### Data on formation energy, effective electron mass and mean nearest-neighbour distance for crystals of space group C2/m

This table contains calculated formation energy, effective electron mass and mean nearest-neighbour distance for 11 crystals of space group C2/m. Method: PBEsol. Program: VASP.

```
crystal        formation energy (eV/atom)  electron mass (mₑ)  mean nearest-neighbour distance (Å)
Sc4GaN5                           -1.6717                0.28                                 2.20
Sc3Al2InN6                        -1.3413                0.26                                 2.11
Cd3SiGe2N6                         0.0590                0.14                                 2.08
Mg4HfSnO8                         -2.7442                0.36                                 2.02
Hf3SiGe2N8                        -0.9289                0.48                                 1.99
Al2AgAuO4                         -2.0347                0.66                                 1.96
Mg2GeSn2O8                        -2.0097                0.29                                 1.95
HfSi2Ge4SnO16                     -2.1940                0.31                                 1.87
TiZnO3                            -2.3923                1.43                                 1.86
Al2O3                             -3.1106                0.37                                 1.79
CdHg2C3N6                          0.3262                0.63                                 1.53
```

Of all entries, TiZnO3 has the largest effective electron mass, 1.43 mₑ, and Cd3SiGe2N6 the smallest effective electron mass, 0.14 mₑ. A larger effective electron mass mostly goes with a smaller mean nearest-neighbour distance in this set. The tendency does not hold in every case. Compare Hf3SiGe2N8 and HfSi2Ge4SnO16: the former has the larger effective electron mass (0.48 mₑ against 0.31 mₑ), but its mean nearest-neighbour distance is larger (1.99 Å against 1.87 Å). Likewise, Al2AgAuO4 has a larger effective electron mass than Al2O3 (0.66 mₑ and 0.37 mₑ), but a larger mean nearest-neighbour distance (1.96 Å and 1.79 Å).